The table lists 10 films with (100) faces together with their electron affinity, band gap and ionisation energy. All values were calculated with r2SCAN in VASP 6.6.1. The crystal structures were relaxed beforehand with PBEsol, a different method from the one used for these values.

| crystal | crystal structure | film | electron affinity (eV) | band gap (eV) | ionisation energy (eV) |
|---|---|---|---|---|---|
| WO3(100) | P4/ncc | 5.3 Å | 5.878 | 2.89 | 8.771 |
| Li2CdSiO4(100) | C2/m | 19.2 Å | 0.527 | 2.29 | 2.813 |
| Al5As3P2(100) | Imm2 | 7.9 Å | 4.243 | 1.58 | 5.818 |
| CdPbSe2(100) | Pmn2_1 | 8.1 Å | 3.880 | 1.53 | 5.409 |
| In5SbAs4(100) | I-4m2 | 4.4 Å | 3.611 | 1.41 | 5.021 |
| SiGeSn(100) | C2/m | 6.2 Å, H-capped | 3.565 | 1.28 | 4.841 |
| Al3As2P(100) | I-4m2 | 9.9 Å | 4.605 | 1.09 | 5.696 |
| Al4GaAs5(100) | I-4 | 13.5 Å | 4.379 | 0.73 | 5.105 |
| Pb2SeS(100) | P4/nmm | 6.4 Å | 3.859 | 0.68 | 4.538 |
| Al2GaAs3(100) | I-4m2 | 6.0 Å | 4.983 | 0.50 | 5.485 |

Knowing the band gap of a crystal here tells us little about its ionisation energy. The two are not clearly related.